# Calculated ionisation energy, electron affinity and minimum direct gap of films with (100) faces

For 11 films with (100) faces, ionisation energy, electron affinity and minimum direct gap were calculated with LDA using PySCF 2.15.1. The results are given below. Prior to these calculations, all structures had been relaxed with r2SCAN.

| crystal | crystal structure | film | ionisation energy (eV) | electron affinity (eV) | minimum direct gap (eV) |
|---|---|---|---|---|---|
| Pb5SeS4(100) | C2/m | 18.5 Å | 4.76 | 4.227 | 0.536 |
| Pb7SeS6(100) | C2/m | 8.6 Å | 4.92 | 4.369 | 0.635 |
| Cd2SeS(100) | P4/nmm | 4.0 Å | 5.41 | 4.617 | 0.795 |
| Ag3PSe4(100) | Pmn2_1 | 3.9 Å | 5.52 | 4.436 | 1.087 |
| Al5As3P2(100) | I-4m2 | 7.9 Å | 5.56 | 4.349 | 1.677 |
| Si3Sn(100) | Pmn2_1 | 4.0 Å, H-capped | 5.09 | 3.063 | 2.027 |
| Pb2SeS(100) | P4/nmm | 4.2 Å | 5.05 | 3.599 | 1.614 |
| ZrBN2Cl(100) | I-4m2 | 5.9 Å | 6.43 | 4.711 | 1.892 |
| SnPb2Se3(100) | I4/mmm | 8.6 Å | 4.84 | 4.050 | 0.863 |
| Ag2S(100) | P4_32_12 | 8.9 Å | 5.70 | 4.862 | 0.836 |
| B3Sb2As(100) | Imm2 | 3.6 Å | 5.23 | 4.269 | 1.352 |

The electron affinity ranges from 3.063 eV for Si3Sn(100) to 4.862 eV for Ag2S(100). Crystals with a higher ionisation energy tend to have a larger electron affinity as well. The tendency does not hold for Si3Sn(100) compared with Pb5SeS4(100). With ionisation energy values of 5.09 eV and 4.76 eV, their electron affinities are 3.063 eV and 4.227 eV, so the electron affinity of Si3Sn(100) is smaller. A second exception is Al5As3P2(100) against Cd2SeS(100): the ionisation energy of Al5As3P2(100) is higher (5.56 eV against 5.41 eV), yet its electron affinity is smaller (4.349 eV against 4.617 eV).